We compute the ionisation energy and surface energy of 10 films with (001) faces with LDA, using SIESTA, and collect the results in the table.

| crystal | crystal structure | film | ionisation energy (eV) | surface energy (J/m²) |
|---|---|---|---|---|
| Sc2AlN3(001) | Cmcm | 6.5 Å | 3.7 | 1.49 |
| PbS(001) | rock salt | 14.7 Å | 4.4 | 0.41 |
| MgO(001) | rock salt | 10.5 Å | 5.4 | 1.27 |
| NaCl(001) | rock salt | 14.0 Å | 6.6 | 0.28 |
| SiO2(001) | rutile | 4.0 Å | 7.1 | 3.73 |
| SrWO4(001) | I4_1/a | 8.9 Å | 7.3 | 0.68 |
| ZnF2(001) | rutile | 7.8 Å | 7.5 | 1.20 |
| SnO2(001) | Pbcn | 10.6 Å | 7.5 | 1.85 |
| Li2TiF6(001) | P4_2/mnm | 17.8 Å | 8.3 | 0.49 |
| SrF2(001) | Pnma | 3.7 Å | 8.4 | 0.74 |

The surface energy ranges from 0.28 J/m² for NaCl(001) to 3.73 J/m² for SiO2(001). The ionisation energy does not follow the surface energy in any clear way here. Splitting the table, we find a mean surface energy of 1.88 J/m² for the 4 crystals that contain oxygen and of 0.77 J/m² for all others.